Basal-plane phonon-limited resistivity at 300 K, Drude plasma energy, density of states near the Fermi level and basal-plane product of resistivity and mean free path for crystals of space group I4/mmm that contain niobium

This table holds calculated basal-plane phonon-limited resistivity at 300 K, Drude plasma energy, density of states near the Fermi level and basal-plane product of resistivity and mean free path for 10 crystals of space group I4/mmm that contain niobium. The method is r2SCAN, and the program is the unnamed code.

| crystal | basal-plane phonon-limited resistivity at 300 K (μΩ cm) | Drude plasma energy (eV) | DOS within 0.2 eV of the Fermi level (states/eV per atom) | basal-plane product of resistivity and mean free path (×10⁻¹⁶ Ω m²) |
|---|---|---|---|---|
| Ta3Nb2 | 17 | 8.508 | 1.43 | 4.13 |
| NbRe2 | 14 | 7.813 | 0.70 | 5.68 |
| Nb2W | 11 | 7.536 | 0.95 | 5.23 |
| NbMo2 | 4 | 7.269 | 0.46 | 8.07 |
| Nb2Mo3 | 5 | 7.159 | 0.53 | 7.60 |
| NbW2 | 3 | 6.918 | 0.38 | 9.13 |
| Nb2Ru | 28 | 5.604 | 0.86 | 8.64 |
| Nb3Cu2 | 19 | 4.974 | 0.59 | 9.03 |
| TiNbAl2 | 21 | 4.737 | 0.60 | 11.73 |
| NbNi3 | 9 | 4.255 | 0.40 | 11.85 |

The basal-plane phonon-limited resistivity at 300 K is highest for Nb2Ru, at 28 μΩ cm, and lowest for NbW2, at 3 μΩ cm. Crystals with a higher density of states near the Fermi level mostly have a higher basal-plane phonon-limited resistivity at 300 K as well.

Compare Nb2W with Nb3Cu2. With 0.95 states/eV per atom, Nb2W has the higher density of states near the Fermi level (against 0.59 states/eV per atom), yet its basal-plane phonon-limited resistivity at 300 K of 11 μΩ cm is lower than the 19 μΩ cm of Nb3Cu2. Another exception: Ta3Nb2 has a higher density of states near the Fermi level than Nb2Ru (1.43 states/eV per atom against 0.86 states/eV per atom) and still a lower basal-plane phonon-limited resistivity at 300 K (17 μΩ cm against 28 μΩ cm).